How crystals that contain germanium differ in shear modulus, bulk modulus and Poisson's ratio

For 12 crystals that contain germanium, the shear modulus, bulk modulus and Poisson's ratio shown below come from calculations with LDA, run in CP2K.

| crystal | shear modulus (GPa) | bulk modulus (GPa) | Poisson's ratio |
|---|---|---|---|
| MoGeO4 (Cmmm) | 125.10 | 269.9 | 0.2993 |
| Ti2SiGe (C2/m) | 62.29 | 139.3 | 0.3055 |
| Si4GeSnC2 (I-4) | 91.29 | 128.4 | 0.2127 |
| SiGe (Imm2) | 61.46 | 85.6 | 0.2082 |
| ZnCuAgGeS4 (I-4) | 29.97 | 85.3 | 0.3427 |
| Si5Ge3Sn2 (R3m) | 36.16 | 71.6 | 0.2839 |
| CdGeAs2 (I-42d) | 31.43 | 64.9 | 0.2915 |
| SiGe4Sn3 (P-43m) | 41.89 | 61.5 | 0.2250 |
| Si6GeSn5 (Cm) | 33.96 | 58.0 | 0.2551 |
| Ca6Ge2SO (C2/m) | 23.53 | 53.2 | 0.3073 |
| Ge2TeSe (Pm) | 31.50 | 47.2 | 0.2272 |
| GaInGe2Te6 (P312) | 15.41 | 29.1 | 0.2749 |

Looking at bulk modulus alone, MoGeO4 leads with 269.9 GPa, and GaInGe2Te6 trails with 29.1 GPa. Where the bulk modulus is higher, the shear modulus is mostly higher too. ZnCuAgGeS4 and SiGe4Sn3 go against this tendency. ZnCuAgGeS4 has the higher bulk modulus (85.3 GPa against 61.5 GPa), yet its shear modulus is lower than that of SiGe4Sn3: 29.97 GPa compared with 41.89 GPa. Not every crystal listed here is guaranteed to be makeable. Calculations of this kind cannot settle that, and some exist only on paper.